The table lists the volume per atom, isotopically pure lattice thermal conductivity at 300 K, formation energy and density of 15 crystals of three elements, calculated with PET-OMat-S in UPET 0.3.1.

```
crystal                volume per atom (Å³)  lattice thermal conductivity at 300 K, single isotopes (W/(m K))  formation energy (eV/atom)  density (g/cm³)
LiBeSb (P6_3mc)                      17.032                                                                11                       −0.26              4.5
Ga2PN (Pmc2_1)                       15.899                                                                49                       −0.31              4.8
Li2CuSb (F-43m)                      15.908                                                                 3                       −0.42              5.2
InCuSe2 (I-42d)                      25.361                                                                 6                       −0.44              5.5
GaCuSe2 (I-42d)                      22.618                                                                 6                       −0.47              5.3
AlGa3P4 (P-43m)                      20.872                                                                51                       −0.47              3.6
TiNiSn (half-Heusler)                17.513                                                                15                       −0.54              7.1
ScGa5N6 (P-4m2)                      12.231                                                                80                       −0.68              5.4
MgIn2Se4 (I-42m)                     29.619                                                                 5                       −0.75              4.6
ScInN2 (P-4m2)                       15.377                                                                56                       −0.81              5.1
Al2InN3 (I-4m2)                      12.258                                                                84                       −0.89              4.8
Al2CdS4 (I-4)                        23.287                                                                 6                       −0.98              3.0
GaAl3N4 (P3m1)                       10.907                                                               141                       −1.22              3.9
KLiSe (P4/nmm)                       24.938                                                                 3                       −1.22              2.8
ScAlN2 (R3m)                         12.655                                                                73                       −1.44              3.3
```

The 6 crystals that contain nitrogen have a mean isotopically pure lattice thermal conductivity at 300 K of 80 W/(m K), the others a mean of 12 W/(m K). In most cases, a crystal with a higher isotopically pure lattice thermal conductivity at 300 K shows a smaller volume per atom. Compare InCuSe2 with Li2CuSb: the isotopically pure lattice thermal conductivity at 300 K is 6 W/(m K) for InCuSe2 and 3 W/(m K) for Li2CuSb, while the volume per atom is 25.361 Å³ and 15.908 Å³. So the crystal with the higher isotopically pure lattice thermal conductivity at 300 K here has the larger volume per atom. Another exception comes from AlGa3P4 and LiBeSb. The isotopically pure lattice thermal conductivity at 300 K of AlGa3P4 is higher (51 W/(m K) versus 11 W/(m K)), yet AlGa3P4 has a larger volume per atom than LiBeSb, with 20.872 Å³ compared with 17.032 Å³.